# Sheets that contain tellurium: ionisation energy, minimum direct gap and electron affinity

Listed: ionisation energy, minimum direct gap and electron affinity of 21 sheets that contain tellurium, computed with HSE06@PBE in GPAW. Relaxation of the structures was done earlier, with r2SCAN+D3(BJ), a different method.

```
crystal                         form  ionisation energy (eV)  minimum direct gap (eV)  electron affinity (eV)
WTeSe                       4 layers                    4.30                    1.737                   3.144
Ga5InTe6                single layer                    5.31                    2.035                   3.270
WMoTe4                  single layer                    4.89                    1.546                   3.345
AlGaTe2                     2 layers                    5.52                    2.472                   3.539
WMoTe2S2                    3 layers                    5.05                    1.581                   3.574
W2TeSe3                     2 layers                    5.28                    1.816                   3.617
Mo2TeSe2S                   2 layers                    5.42                    1.873                   3.620
MoTe4Br                     2 layers                    5.15                    1.398                   3.750
InTe                        2 layers                    5.36                    1.602                   3.787
Ga4TeSe3                    2 layers                    5.81                    2.067                   3.788
GaTeCl                      2 layers                    7.01                    3.204                   3.922
As2Te3                  single layer                    4.91                    1.192                   3.964
AsPTe3                      3 layers                    4.67                    0.853                   4.017
CdMoTeO6                single layer                    8.87                    4.873                   4.185
Bi3SbTe6                    2 layers                    5.20                    0.924                   4.274
CdPbTe2                 single layer                    5.96                    1.669                   4.314
Bi2Sb2Te5Se                 2 layers                    5.13                    0.782                   4.366
BiSb3Te2Se4             single layer                    5.84                    1.497                   4.482
Bi2TeSe2     turned 180°, Se over Se                    6.03                    1.707                   4.553
ZrHf2Te2S4              single layer                    5.98                    2.039                   4.604
TeSeO6                  single layer                   10.51                    4.669                   6.060
```

A tendency is seen: as the minimum direct gap rises, the ionisation energy mostly rises with it. Against this trend, the ionisation energy of WTeSe (4.30 eV) is lower than that of Bi3SbTe6 (5.20 eV), even though the minimum direct gap of WTeSe (1.737 eV) is larger than that of Bi3SbTe6 (0.924 eV). The mean minimum direct gap is 1.068 eV for the 3 crystals that contain antimony and 2.130 eV for all others.